The values in this table are minimum direct gap and density for 10 crystals of space group C2/m that contain sulfur, calculated in VASP at the PBEsol level.

```
crystal      minimum direct gap (eV)  density (g/cm³)
HfPt2SnS8                        0.8            6.206
Mg3Zn2S5                         1.3            3.606
Li2LuBiS4                        2.4            5.511
Pb4TeSe2S                        0.3            8.245
TaSN                             1.2            6.708
CdSbS2Br                         1.6            5.257
CdBiS2Br                         1.7            6.357
BiS2                             1.2            6.526
Zn3As2S2Cl8                      2.4            2.852
Li2YBiS4                         2.4            4.517
```

The mean minimum direct gap is 1.9 eV for the 4 crystals that contain bismuth and 1.3 eV for all the others. In most cases, a crystal whose density is higher has a minimum direct gap that is smaller. Li2LuBiS4 and Mg3Zn2S5 are a case where the trend breaks. Although Li2LuBiS4 has the higher density, at 5.511 g/cm³ versus 3.606 g/cm³, its minimum direct gap is larger, at 2.4 eV versus 1.3 eV.